This table collects calculated effective hole mass and minimum direct gap for 7 crystals that contain selenium. The method throughout is rSCAN, and the program is GPAW. All structures were first relaxed with r2SCAN. Only then were the listed properties calculated, with a different method.

```
crystal             hole mass (mₑ)  minimum direct gap (eV)
Cs3AuSe (P6_3/mmc)            3.08                      2.1
NbCu3Se2S2 (Cmm2)             0.67                      2.1
Al2GeSe (I-42d)               0.53                      1.7
Mg2ZnCdSe4 (Cm)               0.39                      2.0
Ga2CdSe4 (I-4)                0.36                      1.9
Zn6TeSe3S2 (Pm)               0.34                      1.4
Zn7HgTe7Se (Pm)               0.27                      1.0
```

As a rule, crystals with a larger effective hole mass also have a larger minimum direct gap, though the tendency is not strict. One exception is Al2GeSe. Its effective hole mass is larger than that of Mg2ZnCdSe4 (0.53 mₑ against 0.39 mₑ), yet its minimum direct gap is smaller (1.7 eV against 2.0 eV). A mean minimum direct gap of 1.5 eV is found for the 3 crystals that contain zinc, against 1.9 eV for all other crystals in the table.

Not all crystals in this list are known to be makeable, and calculations like these cannot settle that. Some exist only on paper.